### Mean nearest-neighbour distance, formation energy and band gap of crystals that contain mercury

For 8 crystals that contain mercury, the mean nearest-neighbour distance, formation energy and band gap were calculated with LAK, using VASP 6.6.1. The results are gathered in the table below.

```
crystal                    mean nearest-neighbour distance (Å)  formation energy (eV/atom)  band gap (eV)
CdHgSeS (Pmm2)                                           2.633                      -0.470            0.4
MgHgTeSe (Pmm2)                                          2.706                      -0.597            0.8
Cr12CdHgGe2 (Fm-3)                                       2.216                       0.772            0.0
Hg2AsCl (P3m1)                                           2.679                      -0.141            0.0
KHgCl3 (cubic perovskite)                                2.885                      -1.311            0.2
Ti3Hg (Pm-3n)                                            2.699                       0.104            0.0
ZrHgN2 (R-3m)                                            2.342                      -0.326            0.4
Hg5SeS4 (I-4m2)                                          2.633                      -0.066            0.0
```

Among the crystals in the table, Cr12CdHgGe2 has the highest formation energy (0.772 eV/atom), and KHgCl3 has the lowest formation energy (-1.311 eV/atom). If we compare the formation energy with the band gap, we see a general tendency for a higher formation energy to come with a smaller band gap. An exception is CdHgSeS. Its formation energy (-0.470 eV/atom) is higher than that of KHgCl3 (-1.311 eV/atom), while its band gap (0.4 eV) is larger than that of KHgCl3 (0.2 eV). Calculations of this kind do not tell us whether all of these crystals can actually be made, and some of them exist only on paper.